This memo covers 20 crystals of space group Cm. For each, density and effective electron mass were calculated with PBE, using the unnamed plane-wave code.

| crystal | density (g/cm³) | electron mass (mₑ) |
|---|---|---|
| Al2GaInN4 | 5.0 | 0.19 |
| MgZnCd4Te6 | 5.2 | 0.08 |
| Na4SiGeS4O2 | 2.3 | 0.44 |
| LaLuTa2S8 | 5.4 | 0.52 |
| Si3Ge2SnN8 | 5.5 | 0.33 |
| ScAl2Ga2InN6 | 4.9 | 0.22 |
| Al2GaAs3 | 4.1 | 0.11 |
| Sc2GeSnTe5 | 5.5 | 0.67 |
| SiGeSnN4 | 6.1 | 0.18 |
| Zn4CdSe2S3 | 4.6 | 0.12 |
| AlGa2In2As2P3 | 4.4 | 0.06 |
| Al2In2AsP3 | 3.9 | 0.10 |
| MgCd4Te4S | 5.0 | 0.09 |
| GePb3TeSe3 | 7.1 | 0.15 |
| Na4SiGeS5O | 2.2 | 0.52 |
| Zn3Cd2Se2S3 | 4.7 | 0.11 |
| LaTa2AlS8 | 4.5 | 0.85 |
| Zn4Cd4Te7S | 5.4 | 0.07 |
| SiGe2Sn3N8 | 6.5 | 0.13 |
| Al2GaN3 | 4.2 | 0.26 |

LaTa2AlS8 has the largest effective electron mass in the table, at 0.85 mₑ. AlGa2In2As2P3 has the smallest, at 0.06 mₑ. There is no clear trend between the density and the effective electron mass here. Grouped by whether they contain cadmium: mean effective electron mass is 0.09 mₑ for the 5 that do and 0.32 mₑ for those that do not.